# Density of states near the Fermi level, density and volume per atom calculated for crystals that contain tin

We calculated the density of states near the Fermi level, density and volume per atom of 14 crystals that contain tin with PBE, using VASP, and collect the results in the table below.

| crystal | DOS within 0.2 eV of the Fermi level (states/eV per atom) | density (g/cm³) | volume per atom (Å³) |
|---|---|---|---|
| La2CdSn (Amm2) | 1.3 | 6.5 | 32.5 |
| In4Sn (C2/m) | 0.5 | 7.0 | 27.6 |
| Ge3Sn (R3m) | 0.1 | 5.1 | 27.2 |
| In2AuSn (P-3m1) | 0.5 | 8.5 | 26.7 |
| Zn3SnTe4 (P4/mmm) | 0.3 | 6.5 | 26.3 |
| Si2Sn (Imma) | 0.1 | 3.9 | 24.8 |
| Ca2CdSnS4 (P4/mmm) | 0.1 | 3.9 | 23.2 |
| Sn3O (R-3c) | 0.6 | 6.8 | 22.8 |
| Si4Ge4SnC (R3m) | 0.1 | 4.2 | 21.0 |
| Al2Sn (Immm) | 0.5 | 4.6 | 20.8 |
| MgCuSn (half-Heusler) | 0.4 | 5.6 | 20.3 |
| MgPt4Sn (F-43m) | 0.7 | 14.1 | 18.2 |
| Ni3Ag2AuSn2 (Pmm2) | 0.6 | 10.7 | 16.0 |
| Si3GeSnC3 (Pmm2) | 0.2 | 4.7 | 13.8 |

The density of states near the Fermi level and the density are positively correlated: where the density of states near the Fermi level is higher, the density is usually higher too. This trend is not without exceptions. La2CdSn has a higher density of states near the Fermi level than In2AuSn (1.3 states/eV per atom against 0.5 states/eV per atom), yet its density is lower (6.5 g/cm³ against 8.5 g/cm³). Separating the 3 crystals that contain silicon from the rest gives mean values of the density of 4.3 g/cm³ and 7.2 g/cm³, respectively.